### Project table of point defects in crystals that contain zirconium with distance to the site's neighbours and density of states near the Fermi level

What follows are 8 point defects in crystals that contain zirconium with their distance to the site's neighbours and density of states near the Fermi level. Every value comes from our own HSE06 calculations in the unnamed code.

| crystal | crystal structure | defect | mean distance to neighbours (Å) | DOS within 0.4 eV of the Fermi level (states/eV per atom) |
|---|---|---|---|---|
| Sc9ZrIn2 | P4/mmm | 11.1% Hf | 3.1769 | 0.9 |
| Zr6In2Co | P-62m | 25% Mg | 3.1292 | 0.9 |
| Zr5Te4 | I4/m | 6.67% Ta | 3.0909 | 0.5 |
| Zr5Ge3 | P6_3/mcm | Sn-doped, cell of 32 atoms | 3.0093 | 0.4 |
| ZrHfSn | P-62m | Nb-doped, cell of 27 atoms | 2.8085 | 0.4 |
| Zr5Si3 | P6_3/mcm | Ga-doped, cell of 32 atoms | 2.9440 | 0.4 |
| ZrNi2Si2 | I4/mmm | Cu-doped, cell of 25 atoms | 2.3097 | 0.4 |
| ZrB2 | P6/mmm | Al-doped, cell of 24 atoms | 2.0088 | 0.1 |

There is a rough trend in the table: a larger distance to the site's neighbours mostly comes with a higher density of states near the Fermi level.